Density and lattice parameter a for a set of crystals of space group P-6m2 that contain sulfur

The table lists the density and lattice parameter a of 9 crystals of space group P-6m2 that contain sulfur, calculated with r2SCAN+D3(BJ) in the unnamed code.

| crystal | density (g/cm³) | a (Å) |
|---|---|---|
| TiSnS4 | 3.884 | 3.46 |
| TiMoS4 | 4.079 | 3.24 |
| NbSnS4 | 4.479 | 3.45 |
| Ga2SeS | 4.515 | 3.67 |
| WSnS4 | 5.936 | 3.37 |
| ZrWTe2S2 | 6.898 | 3.55 |
| NbWTe2S2 | 7.453 | 3.42 |
| TaReW2S8 | 7.500 | 3.22 |
| PtWTe2S2 | 8.786 | 3.50 |

Of the crystals in the table, Ga2SeS has the largest lattice parameter a at 3.67 Å, and TaReW2S8 has the smallest, at 3.22 Å. In this table, the density and the lattice parameter a show no clear relation to each other.